Properties of crystals of space group C2/m: density and mean nearest-neighbour distance

Listed here are 9 crystals of space group C2/m with their density and mean nearest-neighbour distance. The values were calculated with r2SCAN+rVV10, using VASP. The mean atomic mass requires no calculation beyond the formula itself.

```
crystal     mean atomic mass (u)  density (g/cm³)  mean nearest-neighbour distance (Å)
Na4PtRuSb4                  87.5             5.85                               2.8287
PdGeO3                      45.4             6.26                               1.8302
NiPS4                       36.3             3.18                               2.0763
PtWS4                       84.5             7.34                               2.4047
Ge6Te2Se3S                  80.0             5.77                               2.7830
Se                          79.0             5.82                               2.6423
GaSe                        74.3             4.97                               2.4571
PdP6H12O4                   16.0             2.07                               1.4663
TiPtSe4                     93.1             6.93                               2.5357
```

The density ranges from 2.07 g/cm³ for PdP6H12O4 to 7.34 g/cm³ for PtWS4. There is a general tendency for the mean atomic mass to be higher in crystals with a higher density. One exception is PdGeO3: its density of 6.26 g/cm³ is higher than the 5.77 g/cm³ of Ge6Te2Se3S, but its mean atomic mass, 45.4 u, is lower than that of Ge6Te2Se3S, 80.0 u. Density equals mean atomic mass divided by volume per atom. For Ge6Te2Se3S the volume per atom is 23.01 Å³, against 12.04 Å³ for PdGeO3, and this is enough to make Ge6Te2Se3S the less dense crystal even though its atoms are heavier. The 3 crystals that contain platinum have a mean density of 6.71 g/cm³, against 4.68 g/cm³ for the others.